Computed in-plane Young's modulus and mean nearest-neighbour distance of selected sheets that contain germanium

The following 6 sheets that contain germanium were calculated with SevenNet-0, using SevenNet. For each crystal the table shows the in-plane Young's modulus and mean nearest-neighbour distance.

| crystal | in-plane Young's modulus (N/m) | mean nearest-neighbour distance (Å) |
|---|---|---|
| GeSeS | 47 | 2.4729 |
| GeSe | 53 | 2.5723 |
| GeSn3C4 | 76 | 2.0045 |
| GeSnC2 | 81 | 1.9529 |
| Ge3SnC4 | 89 | 1.9266 |
| GeC | 91 | 1.8961 |

Crystals with a higher in-plane Young's modulus mostly have a smaller mean nearest-neighbour distance, though this is a tendency and not a strict rule. The trend does not hold for GeSe and GeSeS. The in-plane Young's modulus is 53 N/m for GeSe and 47 N/m for GeSeS, while the mean nearest-neighbour distance is 2.5723 Å and 2.4729 Å respectively, so the mean nearest-neighbour distance of GeSe is larger.